Results for crystals of four elements: refractive index at 589 nm and median optical transition energy

Below are the refractive index at 589 nm and median optical transition energy of 13 crystals of four elements. They were calculated, not measured. The method was r2SCAN (shifted to the G0W0@r2SCAN gap), and the program was VASP. The mean atomic mass depends only on the formula. It is not an output of the calculations.

| crystal | structure | mean atomic mass (u) | refractive index at 589 nm | median optical transition energy (eV) |
|---|---|---|---|---|
| Ba2ZrHfO6 | P4/mmm | 64.04 | 2.033 | 10.57 |
| Sc2In2N3F3 | C2 | 41.86 | 2.267 | 7.01 |
| AlGa4In3N8 | Pm | 47.65 | 2.579 | 7.76 |
| Mg2GaAgS4 | I-42m | 44.31 | 2.192 | 8.15 |
| Mg3BeGe4P8 | C2 | 38.76 | 3.192 | 5.37 |
| Li8GeSnO8 | Amm2 | 20.83 | 1.645 | 12.69 |
| Sr2ZrTiO6 | P4/mmm | 41.03 | 2.097 | 9.37 |
| Sc2In2P3F3 | C2 | 46.95 | 3.235 | 4.50 |
| AlGa4In3P8 | Pm | 56.13 | 3.163 | 5.33 |
| Mg2InAgS4 | I-42m | 49.94 | 2.219 | 7.82 |
| MgBe3Ge4P8 | C2 | 36.85 | 3.281 | 5.40 |
| MgBeGe2P4 | I-4 | 37.81 | 3.258 | 5.38 |
| Ba2ZrTiO6 | P4/mmm | 50.97 | 2.196 | 9.44 |

The table shows a tendency. A higher refractive index at 589 nm usually comes with a lower median optical transition energy. Compare MgBe3Ge4P8 with AlGa4In3P8. MgBe3Ge4P8 has the higher refractive index at 589 nm of the two, 3.281 against 3.163. Its median optical transition energy is still higher, 5.40 eV against 5.33 eV. This pair is an exception.